Computed elastic constant C44 and bulk modulus for a set of crystals of four elements

Each row gives the calculated elastic constant C44 and bulk modulus for one of 11 crystals of four elements. The calculations used SevenNet-l3i5+D3(BJ), run in SevenNet.

```
crystal    structure  C44 (GPa)  bulk modulus (GPa)
LuNbSi2O8      I-4m2      87.55                 225
Zn2GeSnO6         R3      77.11                 187
NaLiTa2O6     P4/mmm      63.94                 201
ScGaIn4N6         P3      46.58                 136
Na2TaNbO6         R3      42.95                 120
Y2GaInN4       P-42m      38.88                 134
Sr2SiCO6         R32      26.20                  59
AlGaIn2S6         R3      14.45                  83
K4TaSbO6          P3       6.14                  43
Al4Te2SeS       P3m1       5.39                  26
Al4TeSeS2       P3m1       4.94                  26
```

A higher bulk modulus generally goes with a higher elastic constant C44. An exception is NaLiTa2O6. With a higher bulk modulus than Zn2GeSnO6 (201 GPa and 187 GPa), it has the lower elastic constant C44 (63.94 GPa and 77.11 GPa).